Point defects in crystals that contain bismuth and their distance to the site's neighbours and change in volume per atom

The table below lists the distance to the site's neighbours and change in volume per atom of 18 point defects in crystals that contain bismuth, calculated with LDA in CP2K 2026.2.

```
crystal      crystal structure                                            defect  mean distance to neighbours (Å)  change in volume (%)
NaBiTe2                    R3m                                            25% Mg                            2.796                  -5.0
BiSb3Se6                   R3m                                           16.7% P                            2.703                  -4.4
Pb2Bi2Te5                P-3m1                                            25% Ga                            2.776                  -2.9
BiTe                     P-3m1                                          16.7% Se                            2.913                  -2.7
GeBi3SbTe7                P3m1                                          4.76% As                            2.819                  -2.0
GeBi2Sb2Te7              P-3m1                         P-doped, cell of 36 atoms                            2.781                  -2.0
Bi2TeI                    R-3m  25% Pb, −1.6% biaxial strain in the (0001) plane                            3.185                  -1.9
In2BiF                  P4/nmm                                            25% Se                            2.863                  -1.8
SnBiSbSe4                  R3m                        As-doped, cell of 28 atoms                            2.930                  -1.6
Ge2BiSbTe5                 R3m                                            25% Cu                            2.501                  -1.3
SnBiSbTe4                  R3m                        Zr-doped, cell of 28 atoms                            2.916                  -0.6
GeBi2Te2Se2                R3m                         S-doped, cell of 28 atoms                            2.995                  -0.6
Bi3Te2S                  P-3m1                        Se-doped, cell of 48 atoms                            2.894                  -0.6
BiSe                     P-3m1                                          4.17% Sb                            2.906                  -0.4
Bi2S2O                  P4/nmm                                             5% Sb                            2.194                  -0.3
Al3BiSbAs                 P3m1                        Ga-doped, cell of 24 atoms                            2.569                  -0.1
Ga2InBi2Sb                P3m1                        Si-doped, cell of 24 atoms                            2.716                   0.6
Bi2Se3                    R-3m                         I-doped, cell of 35 atoms                            3.159                   2.7
```

In this table, change in volume per atom and distance to the site's neighbours show no clear relation. The largest distance to the site's neighbours in the table belongs to Bi2TeI with 25% Pb (3.185 Å), the smallest to Bi2S2O with 5% Sb (2.194 Å).